## Formation energy, static permittivity, electronic permittivity and Debye temperature of crystals that contain hydrogen from calculation

The table below lists the formation energy, static permittivity, electronic permittivity and Debye temperature of 12 crystals that contain hydrogen. I calculated all values with PBEsol in Quantum ESPRESSO 7.5.

\begin{tabular}{lrrrrr}
\hline
crystal & structure & formation energy (eV/atom) & static relative permittivity & electronic relative permittivity & elastic Debye temperature (K) \\
\hline
BaH2 & Pnma & -0.544 & 11 & 4.585 & 250.32 \\
AlH3 & R-3c & -0.033 & 12 & 5.087 & 893.90 \\
LiH & rock salt & -0.458 & 14 & 4.696 & 1192.50 \\
KH & rock salt & -0.229 & 8 & 2.853 & 321.50 \\
InHO2 & Pmn2\_1 & -1.506 & 13 & 4.277 & 507.35 \\
Rb4HCl3 & P4/mmm & -1.532 & 9 & 2.503 & 179.21 \\
KNaPdH4 & I-4m2 & -0.276 & 10 & 3.234 & 235.93 \\
CsKNaAlH6 & F-43m & -0.284 & 9 & 3.674 & 376.79 \\
SrPH & R3m & -0.789 & 13 & 7.181 & 334.20 \\
RbH & rock salt & -0.199 & 8 & 2.967 & 201.67 \\
Rb3KH4 & Pm-3m & -0.200 & 9 & 2.935 & 220.39 \\
CsSrH3 & cubic perovskite & -0.405 & 18 & 3.445 & 251.03 \\
\hline
\end{tabular}

On the whole, the electronic permittivity is higher where the Debye temperature is higher, though not in every case. KH and KNaPdH4 go against this: with 321.50 K against 235.93 K, KH has the higher Debye temperature, while its electronic permittivity (2.853) is lower than that of KNaPdH4 (3.234).